Density and formation energy of crystals that contain scandium

The table below lists the density and formation energy of 16 crystals that contain scandium, as calculated with PET-MAD-S 1.6+D3(BJ) in UPET.

| crystal | structure | density (g/cm³) | formation energy (eV/atom) |
|---|---|---|---|
| Sc2BiN3 | Immm | 7.30 | -1.189 |
| ScGaInN3 | Imm2 | 6.85 | -0.805 |
| ScAuSeS | P3m1 | 6.15 | -1.078 |
| ScGaIn2N4 | P1 | 5.90 | -0.697 |
| Sc2Al2GaInN6 | C2 | 5.64 | -1.233 |
| ScAl2InN4 | R-3m | 5.62 | -1.265 |
| Sc3InN4 | C2/m | 5.51 | -1.722 |
| ScSbTeSe2 | P2/m | 5.48 | -0.947 |
| Y3Sc2GaN6 | Cm | 5.43 | -1.764 |
| YScN2 | P-1 | 5.20 | -2.123 |
| YScN2 | P4/nmm | 5.18 | -2.130 |
| YScAlN3 | P3m1 | 5.00 | -1.820 |
| YScAlN3 | Pmmm | 4.90 | -1.751 |
| YScAl2N4 | Pmm2 | 4.77 | -1.682 |
| Sc2AlN3 | Immm | 4.30 | -1.972 |
| Sc2In2P3F3 | C2 | 3.89 | -1.896 |

The formation energy ranges from -2.130 eV/atom for YScN2 (P4/nmm) to -0.697 eV/atom for ScGaIn2N4. As a rule, the crystals with the higher density are also those with the higher formation energy. This does not hold for YScN2 (P-1) and YScAl2N4. The density of YScN2 (P-1) is higher (5.20 g/cm³ against 4.77 g/cm³), but its formation energy is lower (-2.123 eV/atom against -1.682 eV/atom). For ScSbTeSe2 and Y3Sc2GaN6, the density is almost equal (5.48 g/cm³ and 5.43 g/cm³), while the formation energy is clearly not (-0.947 eV/atom and -1.764 eV/atom). Averaged over the 6 crystals that contain yttrium, the formation energy is -1.878 eV/atom, and averaged over the others, -1.280 eV/atom.